We ran LAK calculations in VASP 6.6.1 for 14 crystals that contain oxygen. The table shows the resulting formation energy, minimum direct gap and density. Note on the mass column: these values come from the formulas, not from the calculations.

<table>
<tr><th>crystal</th><th>structure</th><th>formation energy (eV/atom)</th><th>minimum direct gap (eV)</th><th>mean atomic mass (u)</th><th>density (g/cm³)</th></tr>
<tr><td>TiO2</td><td>P4_2/nmc</td><td>-3.2655</td><td>3.07</td><td>26.6</td><td>4.370</td></tr>
<tr><td>KScTi2O6</td><td>Amm2</td><td>-3.2231</td><td>3.42</td><td>27.6</td><td>3.785</td></tr>
<tr><td>ZrSiO4</td><td>P-42_1m</td><td>-3.1242</td><td>3.27</td><td>30.6</td><td>4.904</td></tr>
<tr><td>SnSiO4</td><td>Cmmm</td><td>-2.2682</td><td>3.18</td><td>35.1</td><td>5.837</td></tr>
<tr><td>ScInO3</td><td>P3m1</td><td>-2.8052</td><td>2.80</td><td>41.6</td><td>5.687</td></tr>
<tr><td>KYSO</td><td>Pmm2</td><td>-2.3514</td><td>1.97</td><td>44.0</td><td>2.696</td></tr>
<tr><td>Zr2HfTiO8</td><td>C2/m</td><td>-3.7106</td><td>2.97</td><td>44.7</td><td>6.000</td></tr>
<tr><td>LaLuAl2O6</td><td>R32</td><td>-3.5891</td><td>5.59</td><td>46.4</td><td>7.226</td></tr>
<tr><td>La2ZnSiO6</td><td>R-3</td><td>-3.1774</td><td>5.03</td><td>46.7</td><td>6.696</td></tr>
<tr><td>PbTiO3</td><td>P4mm</td><td>-2.6853</td><td>3.44</td><td>60.6</td><td>7.306</td></tr>
<tr><td>Ba2BiSbO6</td><td>C2/m</td><td>-2.3359</td><td>3.57</td><td>70.1</td><td>7.248</td></tr>
<tr><td>HfTiPb2O6</td><td>R3m</td><td>-2.8054</td><td>3.27</td><td>73.7</td><td>8.997</td></tr>
<tr><td>HfTiPb2O6</td><td>Amm2</td><td>-2.8100</td><td>3.28</td><td>73.7</td><td>8.846</td></tr>
<tr><td>HfTiPb2O6</td><td>P4mm</td><td>-2.8140</td><td>3.50</td><td>73.7</td><td>8.836</td></tr>
</table>

A higher density mostly goes with a higher mean atomic mass here. ZrSiO4 and KYSO go against this tendency. ZrSiO4 has the higher density (4.904 g/cm³ against 2.696 g/cm³), but its mean atomic mass is lower (30.6 u against 44.0 u). Density is the mean atomic mass divided by the volume per atom. For KYSO, the mean atomic mass is larger than for ZrSiO4. But the volume per atom is also larger: 27.11 Å³ against 10.35 Å³. That difference in volume is why KYSO ends up less dense. HfTiPb2O6 (R3m) has the highest density here (8.997 g/cm³). KYSO has the lowest (2.696 g/cm³).